### Calculated minimum direct gap, volume per atom and density of crystals that contain silicon

The 15 crystals that contain silicon in the table below were treated with LDA in SIESTA, and their calculated minimum direct gap, volume per atom and density are listed.

\begin{tabular}{lrrrr}
\hline
crystal & structure & minimum direct gap (eV) & volume per atom (Å³) & density (g/cm³) \\
\hline
VCoSi & half-Heusler & 1.0 & 12.585 & 6.068 \\
GeSiC2 & P-4m2 & 1.9 & 11.021 & 4.699 \\
Si3Ge & P-4m2 & 0.5 & 20.529 & 3.172 \\
SiC3 & P-4m2 & 1.8 & 7.898 & 3.370 \\
SiC & zinc blende & 4.5 & 10.248 & 3.249 \\
CrSi2 & P6\_422 & 0.5 & 11.393 & 5.255 \\
Si3Ge & Pmma & 0.6 & 20.571 & 3.166 \\
HfSiO4 & Ima2 & 5.1 & 24.384 & 3.071 \\
Si3Ge & P3m1 & 0.7 & 20.435 & 3.187 \\
Mg2SiO4 & spinel & 5.1 & 9.194 & 3.630 \\
Si3N4 & P31c & 4.6 & 10.349 & 3.216 \\
Si3H & P-3m1 & 1.3 & 17.386 & 2.036 \\
HfPtSi & half-Heusler & 2.1 & 17.993 & 12.356 \\
Zn2SiSnO6 & R3 & 2.2 & 9.682 & 6.407 \\
HfSiO4 & Pmma & 4.6 & 22.366 & 3.348 \\
\hline
\end{tabular}

We find no evident correlation between the minimum direct gap and the volume per atom across these crystals.